# Calculated maximum shift of a host atom, defect formation energy and outward shift of the neighbours of zinc vacancies in crystals that contain sulfur

The table holds maximum shift of a host atom, defect formation energy and outward shift of the neighbours for 13 zinc vacancies in crystals that contain sulfur. The values come from SevenNet-l3i5 calculations run in SevenNet 0.13.0.

| crystal | crystal structure | defect | max. shift of a host atom (Å) | defect formation energy (eV) | mean outward shift of neighbours (Å) |
|---|---|---|---|---|---|
| ZnCu2PbS4 | I-4 | Zn vacancy, cell of 31 atoms | 0.099 | 2.603 | -0.020 |
| MgZn2S3 | P3m1 | Zn vacancy (site 2 of 2), cell of 23 atoms | 0.107 | 4.299 | -0.080 |
| ZnS | P6_3mc | Zn vacancy (site 2 of 2), cell of 31 atoms | 0.124 | 3.767 | -0.108 |
| Zn2Cd3S5 | Cm | Zn vacancy (site 2 of 2), cell of 29 atoms | 0.126 | 3.510 | -0.032 |
| Zn2SeS | P3m1 | Zn vacancy (next to 3 S and 1 Se), +3% biaxial strain in the (0001) plane, cell of 35 atoms | 0.142 | 3.127 | 0.000 |
| Zn3TeSeS | P3m1 | Zn vacancy (next to 3 S and 1 Se), cell of 23 atoms | 0.147 | 2.353 | -0.030 |
| Zn5Se2S3 | R3m | Zn vacancy (site 4 of 5), cell of 29 atoms | 0.150 | 3.521 | -0.044 |
| ZnHgSeS | R3m | Zn vacancy, cell of 27 atoms | 0.243 | 1.994 | 0.064 |
| Zn6SeS5 | P3m1 | Zn vacancy (site 5 of 6), cell of 35 atoms | 0.285 | 3.121 | -0.223 |
| Zn2Cd2TeS3 | Pmm2 | Zn vacancy (next to 2 S and 2 Te), cell of 31 atoms | 0.294 | 1.816 | -0.117 |
| Zn3Cd2Te2S3 | R3m | Zn vacancy (site 2 of 3), cell of 29 atoms | 0.314 | 2.525 | 0.184 |
| Zn4TeSeS2 | Pm | Zn vacancy (site 2 of 4), cell of 31 atoms | 0.325 | 2.020 | -0.079 |
| Na2ZnS2 | Ibam | Zn vacancy, cell of 29 atoms | 0.834 | 2.323 | 0.193 |

Where the defect formation energy is higher, the maximum shift of a host atom is mostly smaller. Compare the Zn vacancy in Zn5Se2S3 with the Zn vacancy in ZnCu2PbS4: defect formation energy 3.521 eV against 2.603 eV, maximum shift of a host atom 0.150 Å against 0.099 Å. The defect formation energy of the Zn vacancy in Zn5Se2S3 is higher, yet its maximum shift of a host atom is larger.